# Results for crystals that contain nitrogen: density and mean nearest-neighbour distance

Below are 13 crystals that contain nitrogen with their density and mean nearest-neighbour distance. The values come from calculations with SevenNet-0, run in SevenNet. Unlike the other values, the mean atomic mass follows directly from the formula.

| crystal | structure | density (g/cm³) | mean atomic mass (u) | mean nearest-neighbour distance (Å) |
|---|---|---|---|---|
| Hf3N2 | R3m | 13.015 | 112.70 | 2.2172 |
| ZrHf5N6 | P-6m2 | 12.528 | 88.98 | 2.2707 |
| TaInN2F2 | P-4m2 | 8.574 | 60.30 | 2.0785 |
| Nb3Ru2C2N3 | Amm2 | 8.453 | 54.69 | 2.1967 |
| YScAl2In4N8 | Fmm2 | 6.492 | 47.45 | 2.2078 |
| CdSiN2 | Pna2_1 | 5.726 | 42.13 | 1.8913 |
| In3As2N | Imm2 | 5.705 | 84.72 | 2.3754 |
| Y3Sc2BN6 | Cm | 4.812 | 37.62 | 2.0243 |
| Sc4GaN5 | C2/m | 4.764 | 31.96 | 2.1993 |
| Y3Al2InN6 | P3m1 | 4.570 | 43.30 | 2.0775 |
| YScAl3N5 | Cm | 4.392 | 28.48 | 2.0103 |
| B8AsP3N4 | R3m | 3.619 | 19.40 | 1.6777 |
| Si2N2O | Cmc2_1 | 2.732 | 20.04 | 1.6777 |

- Compare Hf3N2 and Sc4GaN5. Their mean nearest-neighbour distance is almost equal (2.2172 Å and 2.1993 Å), but their mean atomic mass is not (112.70 u and 31.96 u).
- In general, the larger the mean nearest-neighbour distance, the higher the mean atomic mass.
- Sc4GaN5 and Y3Al2InN6 go against this. The mean nearest-neighbour distance of Sc4GaN5 is larger, 2.1993 Å against 2.0775 Å. Yet its mean atomic mass is lower, 31.96 u against 43.30 u.

Calculations of this kind do not show whether all of these crystals can be made. Some exist only on paper.